Comparison of point defects in crystals that contain aluminium by maximum gap near the Fermi level and substitution energy

The table below lists the maximum gap near the Fermi level and substitution energy of 14 point defects in crystals that contain aluminium. All values were calculated with PBE in GPAW.

| crystal | crystal structure | defect | max. gap near the Fermi level (eV) | substitution energy (eV) |
|---|---|---|---|---|
| AlGa2SbAs2 | Cm | Bi-doped, cell of 36 atoms | 0.22 | 0.5 |
| AlCl3 | – | Cd-doped, sheet, cell of 32 atoms | 4.84 | 3.8 |
| AlGa2As3 | C222 | Si-doped, cell of 24 atoms | 0.55 | 1.7 |
| AlInS3 | R32 | Zn-doped, cell of 30 atoms | 1.35 | 1.1 |
| Al2Ga3As5 | R3m | Bi-doped, cell of 30 atoms | 0.31 | 1.2 |
| Al2AsP | P3m1 | Se-doped, +1.2% biaxial strain in the (0001) plane, cell of 36 atoms | 1.59 | 0.8 |
| ScAlN2 | R-3m | Si-doped, cell of 28 atoms | 0.81 | 1.9 |
| KAlF4 | I-4m2 | Sr-doped, cell of 48 atoms | 6.28 | 0.8 |
| RbLaAl2As2 | Pm | Sb-doped, cell of 24 atoms | 0.30 | 0.4 |
| Al2SbAs | P-4m2 | Pb-doped, cell of 32 atoms | 0.21 | 1.5 |
| AlGaCdS4 | P2 | Hg-doped, cell of 28 atoms | 2.13 | 1.0 |
| Al3Sb2As | P3m1 | Sn-doped, cell of 24 atoms | 0.42 | 1.1 |
| Al2CdTe4 | I-4 | Au-doped, cell of 35 atoms | 1.35 | 1.3 |
| Ga3AlAs4 | Amm2 | Bi-doped, cell of 32 atoms | 0.21 | 1.1 |

Of all entries, Cd-doped AlCl3 has the highest substitution energy (3.8 eV) and Sb-doped RbLaAl2As2 has the lowest substitution energy (0.4 eV). There is no clear trend linking the substitution energy to the maximum gap near the Fermi level in this set. The defects are neutral, and their energies are for atoms exchanged with the pure elements.